**Computed net spin moment per atom, work function and density of states near the Fermi level of selected single layers**

Below are the net spin moment per atom, work function and density of states near the Fermi level of 6 single layers. All values were calculated with PBEsol in VASP. The crystal structures had been relaxed with PBE before these calculations.

```
crystal       net moment per atom (μB)  work function (eV)  DOS within 0.2 eV of the Fermi level (states/eV per atom)
MgCuCl4                          0.166               6.835                                                        0.6
FeSbSe4                          0.261               5.103                                                        0.7
Ta2V2Te4Se3S                     0.290               5.104                                                        0.5
VWSe4                            0.123               5.406                                                        0.5
VMoS4                            0.088               5.942                                                        0.4
MnPTe3                           0.840               4.559                                                        0.5
```

- Crystals with a larger net spin moment per atom mostly have a smaller work function.
- Compared with VWSe4, MgCuCl4 has a larger net spin moment per atom (0.166 μB against 0.123 μB) but a larger work function (6.835 eV against 5.406 eV), which runs against the trend.
- On average, the net spin moment per atom is 0.167 μB for the 3 crystals that contain vanadium and 0.422 μB for the rest.